# Bulk modulus and mean nearest-neighbour distance of crystals that contain lanthanum

Calculated values of the bulk modulus and mean nearest-neighbour distance are reported for 17 crystals that contain lanthanum. The unnamed code was used throughout, with HSE06 as the method.

| crystal | structure | bulk modulus (GPa) | mean nearest-neighbour distance (Å) |
|---|---|---|---|
| La2CdCu | P4/mmm | 46.4 | 3.2431 |
| La2CuPd | P4/mmm | 60.2 | 3.1853 |
| La2Se3 | P-3m1 | 51.9 | 2.9964 |
| La3YO | Pm-3m | 52.9 | 2.8133 |
| LaAlGa | P-6m2 | 68.2 | 2.8037 |
| La3MgO | Pm-3m | 56.7 | 2.7760 |
| La3InO | Pm-3m | 70.8 | 2.7487 |
| LaZnSi | P6_3/mmc | 79.7 | 2.7182 |
| La3GaO | Pm-3m | 72.7 | 2.7087 |
| LaPbO | P4/nmm | 61.3 | 2.6575 |
| La2SnPbO2 | P4mm | 62.9 | 2.6355 |
| LaSnO | P4/nmm | 66.1 | 2.6158 |
| La4TeSO4 | Cmmm | 74.2 | 2.5883 |
| LaAgO2 | R-3m | 97.7 | 2.1421 |
| La2TaN3O | Immm | 194.7 | 2.1401 |
| LaGa2Ag3O6 | C2/m | 123.5 | 2.0705 |
| LaWO4 | Cmmm | 176.2 | 2.0181 |

Of all entries, La2TaN3O shows the highest bulk modulus (194.7 GPa) and La2CdCu the lowest (46.4 GPa). On the whole, crystals with a larger mean nearest-neighbour distance are found to have a lower bulk modulus. This tendency does not hold for LaZnSi and LaSnO. Although LaZnSi has the larger mean nearest-neighbour distance of the two (2.7182 Å against 2.6158 Å), its bulk modulus, 79.7 GPa, is higher than that of LaSnO, 66.1 GPa. Although LaAgO2 and La2TaN3O have nearly equal values of the mean nearest-neighbour distance, 2.1421 Å and 2.1401 Å, the bulk modulus is 97.7 GPa for LaAgO2 and 194.7 GPa for La2TaN3O.